**Point defects in crystals that contain titanium compared by density of states near the Fermi level, change in volume per atom and distance to the site's neighbours**

We take 14 point defects in crystals that contain titanium and compare their density of states near the Fermi level, change in volume per atom and distance to the site's neighbours, calculated with PBEsol using GPAW 26.7.0.

```
crystal     crystal structure                      defect  DOS within 0.4 eV of the Fermi level (states/eV per atom)  change in volume (%)  mean distance to neighbours (Å)
Ti3Al2Ni3                  Pm                    16.7% Cu                                                       0.93                   1.3                           2.7860
Ti3V2Si3             P6_3/mcm  Cr-doped, cell of 32 atoms                                                       0.70                  -0.6                           2.4880
Ti4NiRu5               P4/mmm                      20% Fe                                                       0.64                  -1.6                           2.7031
Ti4AlSi3               I4/mmm                      25% Ta                                                       0.57                   2.2                           2.7548
TiTaSi2                 P-6m2                      25% Zr                                                       0.52                   2.7                           2.8312
Ti2AlC               P6_3/mmc                      25% Zn                                                       0.48                  -0.4                           2.9383
TiWBSe                  P-6m2   I-doped, cell of 32 atoms                                                       0.44                   2.0                           2.8705
TiSi                     Pnma                    12.5% Ge                                                       0.40                   0.9                           2.5964
TiTaMo2Si8               C222                    12.5% Ga                                                       0.39                   1.4                           2.6717
ZrTiSi2                Pmn2_1                    6.25% Ge                                                       0.37                   0.4                           2.6648
HfTi2TaSi8                 Pm  Pb-doped, cell of 24 atoms                                                       0.36                   6.2                           2.8823
TiTa4VC4                 C2/m                    12.5% Mo                                                       0.34                  -1.0                           2.0946
Ti3GeC2              P6_3/mmc                      25% Sn                                                       0.31                   2.0                           3.0056
ZrTiC2                   R-3m  Mg-doped, cell of 28 atoms                                                       0.26                   1.2                           2.2978
```

- Knowing the change in volume per atom here tells you little about the density of states near the Fermi level.
- For the 3 crystals that contain aluminium, the mean density of states near the Fermi level comes to 0.66 states/eV per atom. The others average 0.43 states/eV per atom.
- The highest density of states near the Fermi level belongs to Ti3Al2Ni3 with 16.7% Cu, at 0.93 states/eV per atom, and the lowest density of states near the Fermi level to Mg-doped ZrTiC2, at 0.26 states/eV per atom.